## Crystals that contain nickel: elastic constant C33, elastic constant C44 and bulk modulus

Table contents: elastic constant C33, elastic constant C44 and bulk modulus of 13 crystals that contain nickel, from MEAM calculations performed with LAMMPS 22 Jul 2025.

```
crystal            C33 (GPa)  C44 (GPa)  bulk modulus (GPa)
Fe5Ni (R-3m)             180      23.05               138.5
Fe2CoNi (P-6m2)          341      59.40               193.6
MnCo3Ni (R3m)            308      64.98               187.0
MnFeNi (I4mm)            211      69.67               161.4
MnFe2Ni9 (P-3m1)         321      73.51               181.5
FeCo4Ni3 (P3m1)          366      77.28               207.6
MnFeNi2 (I-4m2)          225      79.02               167.4
MnCo4Ni3 (P-4m2)         263      94.18               190.8
Mn2FeNi9 (P4/mmm)        254      98.14               179.2
FeCo4Ni3 (P-4m2)         280     101.03               202.6
Al5CoNi4 (P4/mmm)        209     118.15               157.7
Fe2CoNi (P4/mmm)         226     127.70               196.4
CoNi (P4/mmm)            289     132.35               207.1
```

The bulk modulus ranges from 138.5 GPa for Fe5Ni to 207.6 GPa for FeCo4Ni3 (P3m1). In most cases the elastic constant C33 is higher where the bulk modulus is higher. Compared with MnFe2Ni9, Fe2CoNi (P4/mmm) has a higher bulk modulus (196.4 GPa against 181.5 GPa), while its elastic constant C33 is lower (226 GPa against 321 GPa). A further deviation occurs for CoNi and Fe2CoNi (P-6m2). With bulk modulus values of 207.1 GPa and 193.6 GPa, CoNi has the higher bulk modulus, yet its elastic constant C33 (289 GPa) is lower than that of Fe2CoNi (P-6m2) (341 GPa).